# Comparing crystals of space group C2/m by mean nearest-neighbour distance and density

For 8 crystals of space group C2/m, the table gives the mean nearest-neighbour distance and density as calculated with PET-MAD-S 1.6+D3(BJ). The calculations were run in UPET. The mean atomic mass is taken from the formula of each crystal and does not come from the calculations.

```
crystal     mean nearest-neighbour distance (Å)  density (g/cm³)  mean atomic mass (u)
BaC2                                       1.82             3.85                    54
Sc2Al2InN5                                 2.11             5.34                    33
ScAlN2                                     2.08             4.27                    25
NbAlO4                                     1.86             4.36                    31
Ga2Se5                                     2.42             5.10                    76
Al4GeO8                                    1.79             4.02                    24
GaTe                                       2.54             5.40                    99
Sc5AlN6                                    2.17             4.36                    28
```

In this table, a larger mean nearest-neighbour distance mostly goes along with a higher density. One exception is BaC2 compared with Al4GeO8: its mean nearest-neighbour distance is larger, 1.82 Å against 1.79 Å, but its density of 3.85 g/cm³ is lower than the 4.02 g/cm³ of Al4GeO8.